**Computed gap between filled and empty levels, defect formation energy and outward shift of the neighbours for selenium vacancies in crystals that contain sulfur**

The gap between filled and empty levels, defect formation energy and outward shift of the neighbours given here for 13 selenium vacancies in crystals that contain sulfur are results of r2SCAN calculations run in the unnamed code.

| crystal | crystal structure | defect | gap between filled and empty levels (eV) | defect formation energy (eV) | mean outward shift of neighbours (Å) |
|---|---|---|---|---|---|
| Zn2SeS | R3m | Se vacancy, cell of 27 atoms | 2.554 | 3.544 | -0.3 |
| MgZn4Se4S | R3m | Se vacancy (site 3 of 4), cell of 29 atoms | 2.070 | 3.963 | -0.3 |
| Cd2SeS | P-4m2 | Se vacancy, cell of 31 atoms | 1.797 | 3.170 | -0.5 |
| MgZnSeS | P3m1 | Se vacancy (next to 4 Mg), cell of 47 atoms | 1.735 | 4.190 | -0.3 |
| Cd3Se2S | Cm | Se vacancy (site 3 of 4), cell of 35 atoms | 1.729 | 2.862 | -0.3 |
| ZnCd2Se2S | I-4m2 | Se vacancy, cell of 29 atoms | 1.633 | 2.947 | -0.1 |
| Cd4SeS3 | P3m1 | Se vacancy, cell of 31 atoms | 1.470 | 2.975 | -0.2 |
| Cd3HgTe2SeS | Cm | Se vacancy, cell of 31 atoms | 0.996 | 2.067 | -0.2 |
| Sn2SeS3 | – | Se vacancy, sheet, cell of 35 atoms | 0.925 | 1.685 | 0.1 |
| Cd5HgSe5S | R3 | Se vacancy (site 3 of 3), cell of 23 atoms | 0.898 | 2.445 | -0.3 |
| ZnHg3Se2S2 | Pmm2 | Se vacancy, cell of 31 atoms | 0.896 | 1.478 | -0.1 |
| Hf3SnSe2S6 | – | Se vacancy, sheet, cell of 35 atoms | 0.863 | 1.440 | 0.2 |
| Pb7TeSe5S | R3m | Se vacancy (site 1 of 5), cell of 41 atoms | 0.554 | 2.578 | -0.1 |

As a tendency, the defect formation energy increases with the gap between filled and empty levels. The Se vacancy in Sn2SeS3 has a larger gap between filled and empty levels than the Se vacancy in Pb7TeSe5S, 0.925 eV against 0.554 eV. Its defect formation energy is nevertheless lower, 1.685 eV against 2.578 eV.

Only neutral defects are included. Atoms added or removed are exchanged with the pure elements.